**Distance to the site's neighbours and change in volume per atom of point defects in crystals that contain tantalum**

Below are the distance to the site's neighbours and change in volume per atom of 6 point defects in crystals that contain tantalum. They come from PET-OMAD-S calculations in UPET.

```
crystal     crystal structure                      defect  mean distance to neighbours (Å)  change in volume (%)
TaSi3Ge2C2                 Pm                     12.5% B                           1.9668                   2.9
TiTaAl4                  Amm2  Pb-doped, cell of 36 atoms                           2.8995                   1.8
Ti2TaNbRu4             P4/mmm  Bi-doped, cell of 32 atoms                           2.7866                   1.2
TaW2Mo2C5                P3m1  Nb-doped, cell of 40 atoms                           2.2299                   0.4
Ta3Pb                   Pm-3n                    8.33% Nb                           3.0869                   0.0
Zr2TaNbN4                Pmm2  Ti-doped, cell of 32 atoms                           2.1785                  -0.6
```

In this table, change in volume per atom and distance to the site's neighbours show no clear relation. TaSi3Ge2C2 with 12.5% B has the largest change in volume per atom, 2.9 %. Ti-doped Zr2TaNbN4 has the smallest change in volume per atom, -0.6 %.